Crystals that contain manganese: longitudinal speed of sound, maximum zone-centre phonon frequency without LO shift and Poisson's ratio

The table that follows gathers 14 crystals that contain manganese together with their longitudinal speed of sound, maximum zone-centre phonon frequency without LO shift and Poisson's ratio. The values are not measured but calculated, with PET-OMat-S as implemented in UPET.

```
crystal              longitudinal speed of sound (km/s)  max. phonon at Γ, no LO shift (cm⁻¹)  Poisson's ratio
LaMnPb2 (I4/mmm)                                  2.949                                 163.6            0.280
MnCoNiPt (Pmm2)                                   4.351                                 232.2            0.257
CaLi3MnAs3 (R-3)                                  4.402                                 364.8            0.285
MnGa2Fe (P4/mmm)                                  4.535                                 257.9            0.290
MnFeNi3Pt3 (P-4m2)                                4.614                                 245.9            0.294
MnFe2CoPt2 (P4/mmm)                               4.639                                 245.0            0.332
Mn2FeNi (P4mm)                                    5.007                                 260.2            0.214
Mn5Mo3 (P4/mmm)                                   5.236                                 251.6            0.342
Mn2FeNi5 (Pmmm)                                   5.247                                 290.9            0.276
CaMnCo10 (P6/mmm)                                 5.308                                 341.5            0.325
ScMn2BiO6 (R3)                                    5.701                                 526.2            0.299
MnFe2Co3Ni6 (Pmm2)                                5.839                                 279.4            0.289
MnIn2FeO6 (P-6m2)                                 6.397                                 655.3            0.330
Li2VMn3O8 (C2/m)                                  6.808                                 647.6            0.290
```

- By and large, maximum zone-centre phonon frequency without LO shift and longitudinal speed of sound move in the same direction in this table.
- Consider CaLi3MnAs3 and Mn5Mo3. The maximum zone-centre phonon frequency without LO shift is 364.8 cm⁻¹ for CaLi3MnAs3 and 251.6 cm⁻¹ for Mn5Mo3, so CaLi3MnAs3 has the higher maximum zone-centre phonon frequency without LO shift. Its longitudinal speed of sound, however, is lower: 4.402 km/s, as against 5.236 km/s.
- The maximum zone-centre phonon frequency without LO shift ranges from 163.6 cm⁻¹ for LaMnPb2 to 655.3 cm⁻¹ for MnIn2FeO6.